Calculation setup: HSE06, code unnamed. The table gives lattice parameter c and density for 6 crystals of the CdI2 type.

| crystal | c (Å) | density (g/cm³) |
|---|---|---|
| BaSn2 | 5.62 | 5.8 |
| Zr2C | 5.45 | 6.2 |
| BaPb2 | 5.44 | 8.1 |
| BaGe2 | 5.38 | 5.6 |
| BaSi2 | 5.38 | 4.2 |
| NiTe2 | 5.33 | 7.6 |

The highest density in the table belongs to BaPb2 (8.1 g/cm³), the lowest to BaSi2 (4.2 g/cm³). I see no consistent connection between density and lattice parameter c in these data. In the series BaSi2 4.2 g/cm³, BaGe2 5.6 g/cm³, BaSn2 5.8 g/cm³, BaPb2 8.1 g/cm³, only one element changes, down a group, and density increases each time.